**Calculated effective electron masses for crystals of three elements**

SCAN calculations in VASP 6.6.1 supplied the effective electron masses of the 18 crystals of three elements in the following table. Structural relaxation preceded these calculations and was done with rev-vdW-DF2. The mean atomic mass is not a calculated result. It follows directly from the chemical formula.

```
crystal	structure	mean atomic mass (u)	electron mass (mₑ)
MgSnS2	P4mm	51.8	0.289
GeSnS2	Cmc2_1	63.9	0.291
CdSn3O4	P4mm	66.6	0.944
FeClO	P2/c	35.8	3.373
GeSnO2	Pmc2_1	55.8	0.391
WMoTe4	P-6m2	131.7	0.454
CdSnO2	P4/nmm	65.8	0.513
GeSnSe2	Cmc2_1	87.3	0.217
GeSnS2	Pmc2_1	63.9	0.331
MgGeO2	P4mm	32.2	0.562
MgSn3O4	P4mm	55.6	0.480
SnPbBr4	P2/m	107.6	0.407
MgPbO2	P4mm	65.9	0.393
Sn3Se2S4	P3m1	71.4	0.363
AlClO	Pmmn	26.1	0.394
GeSnO2	Cmc2_1	55.8	0.439
ZnSnO2	P4/nmm	54.0	0.355
In2B3N5	Fmm2	33.2	0.506
```

Ordering the crystals by effective electron mass does not bring the mean atomic mass into any recognisable order. No crystal in the table exceeds FeClO in effective electron mass (3.373 mₑ), and none falls below GeSnSe2 (0.217 mₑ).